Runs with PBE in GPAW give the density and volume per atom of 14 crystals of space group Cmmm shown below. The formula alone fixes the mean atomic mass, so no calculation enters that column.

```
crystal,density (g/cm³),volume per atom (Å³),mean atomic mass (u)
CaZnH4,2.656,11.41,18.25
MgZnO2,3.942,12.82,30.42
CoNiF4,4.557,11.76,32.27
CoPdF4,5.022,13.30,40.22
Co3RuSi8,5.155,13.49,41.88
Al2Mo,5.419,15.31,49.97
HfSi2SnO8,6.429,10.36,40.11
CoPtF4,6.699,13.63,55.00
Sn,6.740,29.25,118.71
Nb5Ga13,7.767,16.28,76.16
Fe7Pd,8.410,12.27,62.17
Ni3Pd,9.652,12.15,70.62
YOs2ReSi2,11.928,16.51,118.62
ReW,19.747,15.56,185.03
```

Of all entries, Sn has the largest volume per atom, 29.25 Å³, and HfSi2SnO8 the smallest, 10.36 Å³. Across the table, mean atomic masses and volumes per atom mostly rise together.

Compare Ni3Pd with Co3RuSi8: the mean atomic mass of Ni3Pd is higher at 70.62 u (against 41.88 u), but its volume per atom of 12.15 Å³ is smaller than the 13.49 Å³ of Co3RuSi8. Going down the group, each step increases the volume per atom: CoNiF4 11.76 Å³, CoPdF4 13.30 Å³, CoPtF4 13.63 Å³. With almost equal mean atomic masses (118.71 u and 118.62 u), Sn and YOs2ReSi2 still differ clearly in volume per atom: 29.25 Å³ against 16.51 Å³.